Computed defect formation energy, maximum shift of a host atom and outward shift of the neighbours across point defects in crystals that contain gallium

This table summarizes defect formation energy, maximum shift of a host atom and outward shift of the neighbours of 10 point defects in crystals that contain gallium, as computed at the PET-MAD-S 1.6 level with UPET.

```
crystal    crystal structure                                                      defect  defect formation energy (eV)  max. shift of a host atom (Å)  mean outward shift of neighbours (Å)
GaAs                    Pa-3                                Ga vacancy, cell of 31 atoms                          2.34                           0.47                                   0.0
GaInS3                   R32                         Ga-on-In antisite, cell of 30 atoms                          0.33                           0.13                                  −0.1
Mg6GaSb                 Pmm2                                Sb vacancy, cell of 31 atoms                          1.34                           0.18                                  −0.1
AlGa3Sb4                  Cm           Ga-on-Al antisite (site 1 of 2), cell of 32 atoms                          0.03                           0.01                                   0.0
Ti2AlGa                 Pmmm                         Al-on-Ti antisite, cell of 32 atoms                          0.44                           0.07                                   0.0
Al2GaAs2N               Imm2                         Al-on-Ga antisite, cell of 30 atoms                         −0.93                           0.08                                  −0.1
Ga2InBi3                P3m1        Bi vacancy (next to 3 Ga and 1 In), cell of 23 atoms                          1.79                           3.25                                  −0.8
Al5Ga2As7                 C2                  As vacancy (site 2 of 4), cell of 27 atoms                          4.06                           0.44                                  −0.2
BaGaCuP2               I-4m2                                Ga vacancy, cell of 24 atoms                          1.77                           0.13                                   0.0
AlGa3As3P                R3m  P-on-As antisite (next to 1 Al and 3 Ga), cell of 32 atoms                         −0.14                           0.07                                   0.0
```

We find the smallest maximum shift of a host atom for the Ga-on-Al antisite in AlGa3Sb4, 0.01 Å, and the largest for the Bi vacancy in Ga2InBi3, 3.25 Å. A higher defect formation energy mostly goes with a larger maximum shift of a host atom, though not in every case.

This does not hold for the Ga-on-Al antisite in AlGa3Sb4 and the Al-on-Ga antisite in Al2GaAs2N: the Ga-on-Al antisite in AlGa3Sb4 has the higher defect formation energy (0.03 eV against −0.93 eV), but its maximum shift of a host atom is smaller (0.01 Å against 0.08 Å). Despite similar defect formation energies, 1.79 eV for the Bi vacancy in Ga2InBi3 and 1.77 eV for the Ga vacancy in BaGaCuP2, their maximum shifts of a host atom differ clearly: 3.25 Å against 0.13 Å.

All defects are neutral, and their energies refer to atoms exchanged with the pure elements.